For 16 sheets that contain chromium, I calculated the maximum atomic spin moment and mean nearest-neighbour distance with rev-vdW-DF2 in VASP 6.6.1, and the results are in the table below.

\begin{tabular}{lrrr}
\hline
crystal & form & max. spin moment of an atom (μB) & mean nearest-neighbour distance (Å) \\
\hline
CrTe2 & 2 layers & 2.670 & 2.6843 \\
CrGeTe3 & 2 layers & 3.014 & 2.6080 \\
CrSiTe3 & 2 layers & 3.025 & 2.5376 \\
CrAsBr & single layer & 2.453 & 2.4776 \\
Cr2TeSe & 3 layers & 0.373 & 2.4730 \\
NbCrSe2S2 & single layer & 2.390 & 2.4277 \\
CrSbS3 & 3 layers & 2.892 & 2.4129 \\
CrPCl & 2 layers & 2.352 & 2.3526 \\
VCrCl6 & single layer & 2.868 & 2.3484 \\
CrCl3 & single layer & 2.843 & 2.3422 \\
CrAgP2Se6 & 2 layers & 2.853 & 2.3262 \\
Cr3InCl4O4 & 2 layers & 2.850 & 2.1203 \\
CrPS4 & 2 layers & 2.775 & 2.1148 \\
Cr2Cl3F3 & single layer & 2.836 & 2.1016 \\
VCrCl2O2 & 2 layers & 2.884 & 2.0888 \\
Cr3AlCl4O4 & 2 layers & 2.826 & 2.0727 \\
\hline
\end{tabular}

No clear link shows up between the mean nearest-neighbour distance and the maximum atomic spin moment in this set.